## Films that contain tellurium: band gap, electron affinity and ionisation energy

We calculated the band gap, electron affinity and ionisation energy of 13 films that contain tellurium. The method was r2SCAN, and the program was VASP 6.6.1. The crystal structures were relaxed beforehand with PBEsol.

| crystal | crystal structure | film | band gap (eV) | electron affinity (eV) | ionisation energy (eV) |
|---|---|---|---|---|---|
| Zn4TeS3(11-20) | P3m1 | 9.8 Å | 2.203 | 3.294 | 5.497 |
| MgHgTeSe(11-20) | R3m | 4.4 Å | 2.189 | 3.589 | 5.778 |
| MgCd3Te2S2(11-20) | R3m | 8.7 Å | 1.998 | 3.849 | 5.847 |
| Pb3Te2S(100) | I4/mmm | 8.9 Å | 0.920 | 3.917 | 4.837 |
| GeSn4Te5(11-20) | R-3m | 8.8 Å | 0.521 | 3.971 | 4.492 |
| Cd2HgTe2Se(11-20) | P3m1 | 9.0 Å | 1.472 | 4.012 | 5.484 |
| Cu2GeTe3(100) | Imm2 | 4.3 Å | 0.570 | 4.099 | 4.668 |
| GeSn2Te2S(11-20) | P3m1 | 6.3 Å | 0.451 | 4.110 | 4.561 |
| Sb4Te5Se(010) | C2/m | 8.5 Å | 0.759 | 4.128 | 4.886 |
| NiTeSe(11-20) | P3m1 | 3.7 Å | 0.154 | 4.287 | 4.441 |
| Ag6TeO6(11-20) | R-3 | 10.3 Å | 0.532 | 4.653 | 5.185 |
| PdPtTe4(001) | P2_1/c | 6.6 Å | 0.261 | 4.660 | 4.921 |
| CdCu2SiTe4(100) | I-42m | 15.2 Å | 0.754 | 4.666 | 5.420 |

Crystals with a higher ionisation energy tend to have a larger band gap. The trend is not strict. The trend does not hold for Ag6TeO6(11-20) and Pb3Te2S(100). Ag6TeO6(11-20) has a higher ionisation energy than Pb3Te2S(100) (5.185 eV and 4.837 eV). Its band gap of 0.532 eV is still smaller than the 0.920 eV of Pb3Te2S(100). The ionisation energy of MgCd3Te2S2(11-20) is the highest in this set, at 5.847 eV. At the other end, NiTeSe(11-20) has an ionisation energy of 4.441 eV.